# Calculated Fermi velocity, density and mean nearest-neighbour distance of crystals of four elements

Listed here are the Fermi velocity, density and mean nearest-neighbour distance of 6 crystals of four elements, as obtained from PBEsol calculations run in GPAW.

| crystal | structure | mean Fermi velocity (×10⁵ m/s) | density (g/cm³) | mean nearest-neighbour distance (Å) |
|---|---|---|---|---|
| NbMnInCo | F-43m | 1.59 | 9.49 | 2.634 |
| ZrHfAlFe | F-43m | 1.94 | 8.92 | 2.773 |
| NbCoAgRu | Pmmm | 2.82 | 10.63 | 2.639 |
| TiRuCN | P4/mmm | 3.33 | 7.52 | 2.065 |
| MnFePdPt | Pmm2 | 3.35 | 12.39 | 2.664 |
| NiPdSiGe | Pmm2 | 6.50 | 8.20 | 2.440 |

Of the crystals in the table, MnFePdPt has the highest density (12.39 g/cm³) and TiRuCN the lowest (7.52 g/cm³). Crystals with a higher density mostly have a larger mean nearest-neighbour distance as well. One exception is NbCoAgRu. Its density is higher than that of ZrHfAlFe (10.63 g/cm³ against 8.92 g/cm³), and still its mean nearest-neighbour distance, at 2.639 Å, is smaller than that of ZrHfAlFe, at 2.773 Å.